**Summary of distance to the site's neighbours, change in volume per atom and density of states near the Fermi level for point defects in crystals that contain hafnium**

Below are the distance to the site's neighbours, change in volume per atom and density of states near the Fermi level of 8 point defects in crystals that contain hafnium. All values were calculated with PBE in the unnamed plane-wave code.

| crystal | crystal structure | defect | mean distance to neighbours (Å) | change in volume (%) | DOS within 0.4 eV of the Fermi level (states/eV per atom) |
|---|---|---|---|---|---|
| ZrHfTi2W8 | P3m1 | 16.7% Nb | 3.1555 | 0.06 | 0.58 |
| HfAl2 | P6_3/mmc | Sc-doped, cell of 36 atoms | 3.1402 | 0.33 | 0.38 |
| HfGe2Sn | R3m | 25% As | 2.6862 | -0.41 | 0.41 |
| Hf3TiC2N2 | P4mm | F-doped, cell of 32 atoms | 2.4672 | 1.29 | 0.26 |
| HfWN2 | P-6m2 | Cl-doped, cell of 36 atoms | 2.3828 | 2.35 | 0.27 |
| Zr4HfC2N3 | Cm | B-doped, cell of 30 atoms | 2.3343 | 0.75 | 0.25 |
| HfNbAlC | P-6m2 | 8.33% Zr | 2.2888 | 0.76 | 0.32 |
| Hf8C5 | R-3m | W-doped, cell of 26 atoms | 2.1419 | -1.60 | 0.36 |

Of all entries, the density of states near the Fermi level was highest for ZrHfTi2W8 with 16.7% Nb (0.58 states/eV per atom) and lowest for B-doped Zr4HfC2N3 (0.25 states/eV per atom). A larger change in volume per atom tended to go with a lower density of states near the Fermi level. This did not hold for ZrHfTi2W8 with 16.7% Nb and W-doped Hf8C5. ZrHfTi2W8 with 16.7% Nb had a larger change in volume per atom (0.06 %, against -1.60 % for W-doped Hf8C5), and yet its density of states near the Fermi level was higher: 0.58 states/eV per atom against 0.36 states/eV per atom. Averaged over the 3 crystals that contain nitrogen, the density of states near the Fermi level was 0.26 states/eV per atom, compared with 0.41 states/eV per atom for the others.